### Calculated mean nearest-neighbour distance, density of states near the Fermi level, formation energy and density for crystals of space group Amm2 that contain germanium

Listed here are 13 crystals of space group Amm2 that contain germanium together with their mean nearest-neighbour distance, density of states near the Fermi level, formation energy and density, which were obtained from PBEsol calculations in GPAW 26.7.0.

<table>
<tr><th>crystal</th><th>mean nearest-neighbour distance (Å)</th><th>DOS within 0.2 eV of the Fermi level (states/eV per atom)</th><th>formation energy (eV/atom)</th><th>density (g/cm³)</th></tr>
<tr><td>GeSn4C3</td><td>2.25</td><td>0.1</td><td>0.7937</td><td>6.47</td></tr>
<tr><td>Ge3Pb4C</td><td>2.52</td><td>0.3</td><td>0.6599</td><td>7.89</td></tr>
<tr><td>Si3Ge2PbC2</td><td>2.09</td><td>0.2</td><td>0.4865</td><td>5.62</td></tr>
<tr><td>Ge3Sn4C</td><td>2.43</td><td>0.2</td><td>0.3705</td><td>5.85</td></tr>
<tr><td>Si2Ge3Sn2C</td><td>2.26</td><td>0.2</td><td>0.3358</td><td>5.10</td></tr>
<tr><td>VWSi2Ge2</td><td>2.61</td><td>0.4</td><td>-0.2930</td><td>8.71</td></tr>
<tr><td>TaWSi3Ge</td><td>2.66</td><td>0.2</td><td>-0.3815</td><td>10.11</td></tr>
<tr><td>VWSi3Ge</td><td>2.58</td><td>0.3</td><td>-0.3864</td><td>8.06</td></tr>
<tr><td>PdPt5Ge3</td><td>2.50</td><td>0.2</td><td>-0.4221</td><td>15.88</td></tr>
<tr><td>NbWSi3Ge</td><td>2.65</td><td>0.3</td><td>-0.4238</td><td>8.41</td></tr>
<tr><td>ZrMoSi3Ge</td><td>2.69</td><td>0.4</td><td>-0.4276</td><td>6.32</td></tr>
<tr><td>ScNbGe2</td><td>2.68</td><td>0.6</td><td>-0.4668</td><td>6.76</td></tr>
<tr><td>Pd5PtGe3</td><td>2.52</td><td>0.2</td><td>-0.5634</td><td>11.74</td></tr>
</table>

There is a general tendency for the mean nearest-neighbour distance to be larger where the density of states near the Fermi level is higher. Compared with TaWSi3Ge, Ge3Pb4C has a higher density of states near the Fermi level (0.3 states/eV per atom vs. 0.2 states/eV per atom) and still a smaller mean nearest-neighbour distance (2.52 Å vs. 2.66 Å), contrary to the trend.